**Crystals of space group Pmm2 and their density of states near the Fermi level, volume per atom and density**

Below you'll find 8 crystals of space group Pmm2 with their density of states near the Fermi level, volume per atom and density. These are calculated values. The method was PBE, run in VASP 6.6.1.

```
crystal	DOS within 0.2 eV of the Fermi level (states/eV per atom)	volume per atom (Å³)	density (g/cm³)
InB3Sb4	0.17	21.9	6.00
ZnRuB4	0.38	9.2	6.30
NbVCN	0.71	10.2	6.88
Al3Ni3Ru2	0.92	12.7	7.52
Ni4BiAs3	0.63	15.9	8.70
ZrNi6Mo	0.81	12.5	8.92
ZrHf2Al	0.90	21.0	9.37
Co2NiMo	1.19	11.9	9.49
```

Co2NiMo comes out with the highest density of states near the Fermi level, 1.19 states/eV per atom. At the other end is InB3Sb4, with 0.17 states/eV per atom. Crystals with a higher density mostly have a higher density of states near the Fermi level as well. It is a tendency, not a strict rule. ZrNi6Mo is one case that doesn't fit. Its density of 8.92 g/cm³ is higher than the 7.52 g/cm³ of Al3Ni3Ru2. Its density of states near the Fermi level of 0.81 states/eV per atom is lower than the 0.92 states/eV per atom of Al3Ni3Ru2. The 4 crystals that contain nickel have a mean density of states near the Fermi level of 0.89 states/eV per atom. The others average 0.54 states/eV per atom. PBE usually gives volumes slightly larger than measured. So its densities are slightly too low.